## Table of computed maximum gap near the Fermi level and change in volume per atom for gallium-doped crystals that contain nitrogen

Listed below are 10 gallium-doped crystals that contain nitrogen together with their maximum gap near the Fermi level and change in volume per atom. These quantities were computed with PBEsol, and the calculations were run in VASP 6.6.1.

| crystal | crystal structure | defect | max. gap near the Fermi level (eV) | change in volume (%) |
|---|---|---|---|---|
| Ge2SiN4 | Cc | Ga-doped, cell of 28 atoms | 2.5 | 0.84 |
| Si3Ge2SnN8 | C2 | Ga-doped, cell of 28 atoms | 2.1 | 2.13 |
| AlIn2N3 | P3m1 | Ga-doped, cell of 24 atoms | 0.2 | 0.62 |
| Ge2SnN4 | R3m | Ga-doped, cell of 28 atoms | 1.3 | 0.55 |
| Al5InN6 | Cm | Ga-doped, cell of 24 atoms | 2.4 | 0.66 |
| Sc2AlInN4 | Pmm2 | Ga-doped, cell of 32 atoms | 1.3 | 0.56 |
| Sc3InN4 | Pmmm | Ga-doped, cell of 32 atoms | 0.6 | -1.59 |
| SiGe5N8 | F-43m | Ga-doped, cell of 28 atoms | 2.0 | 0.77 |
| Si3Ge3N8 | Imm2 | Ga-doped, cell of 28 atoms | 1.7 | 1.96 |
| ScN | P6_3/mmc | Ga-doped, cell of 32 atoms | 0.5 | -0.99 |

The change in volume per atom ranges from -1.59 % for Ga-doped Sc3InN4 to 2.13 % for Ga-doped Si3Ge2SnN8. The table shows a tendency for the change in volume per atom to increase along with the maximum gap near the Fermi level, such that crystals with a larger maximum gap near the Fermi level mostly have a larger change in volume per atom. Ga-doped Al5InN6 and Ga-doped Si3Ge3N8 do not follow the tendency. The maximum gap near the Fermi level is 2.4 eV for Ga-doped Al5InN6 and 1.7 eV for Ga-doped Si3Ge3N8, so larger for Ga-doped Al5InN6, while the change in volume per atom of Ga-doped Al5InN6 (0.66 %) is smaller than that of Ga-doped Si3Ge3N8 (1.96 %). On average, the change in volume per atom is -0.67 % for the 3 crystals that contain scandium and 1.08 % for the others.